Below are 10 crystals of space group P-3m1 that contain tungsten. For each, formation energy, elastic constant C33, lattice parameter a and elastic constant C12 were computed with SevenNet-0 in SevenNet.

```json
[
  {"crystal": "Ti2CrWN4", "formation energy (eV/atom)": -0.98, "C33 (GPa)": 587.3, "a (Å)": 2.8529, "C12 (GPa)": 386.49},
  {"crystal": "ZrWN2", "formation energy (eV/atom)": -0.82, "C33 (GPa)": 691.6, "a (Å)": 2.9257, "C12 (GPa)": 310.11},
  {"crystal": "CrWMo2N4", "formation energy (eV/atom)": -0.42, "C33 (GPa)": 607.4, "a (Å)": 2.8452, "C12 (GPa)": 292.73},
  {"crystal": "VWN2", "formation energy (eV/atom)": -0.72, "C33 (GPa)": 697.9, "a (Å)": 2.8319, "C12 (GPa)": 336.13},
  {"crystal": "V2CrWN4", "formation energy (eV/atom)": -0.72, "C33 (GPa)": 580.9, "a (Å)": 2.8050, "C12 (GPa)": 276.77},
  {"crystal": "WMoN2", "formation energy (eV/atom)": -0.37, "C33 (GPa)": 838.4, "a (Å)": 2.8657, "C12 (GPa)": 363.86},
  {"crystal": "CrW2MoN4", "formation energy (eV/atom)": -0.40, "C33 (GPa)": 711.1, "a (Å)": 2.8453, "C12 (GPa)": 374.62},
  {"crystal": "Nb2CrWN4", "formation energy (eV/atom)": -0.54, "C33 (GPa)": 494.2, "a (Å)": 2.9221, "C12 (GPa)": 310.04},
  {"crystal": "Co2NiW3", "formation energy (eV/atom)": 0.01, "C33 (GPa)": 406.1, "a (Å)": 4.2007, "C12 (GPa)": 246.34},
  {"crystal": "Ti4W2CN", "formation energy (eV/atom)": -0.72, "C33 (GPa)": 348.4, "a (Å)": 2.9698, "C12 (GPa)": 187.03}
]
```

Sort the rows by elastic constant C33, and the elastic constant C12 mostly rises along with it. Exceptions exist. Take VWN2: its elastic constant C33, 697.9 GPa, is higher than that of Ti2CrWN4, 587.3 GPa. Yet its elastic constant C12, 336.13 GPa, is lower than that of Ti2CrWN4, 386.49 GPa. Ti2CrWN4 has the highest elastic constant C12 in the table, 386.49 GPa. Ti4W2CN has the lowest elastic constant C12, 187.03 GPa.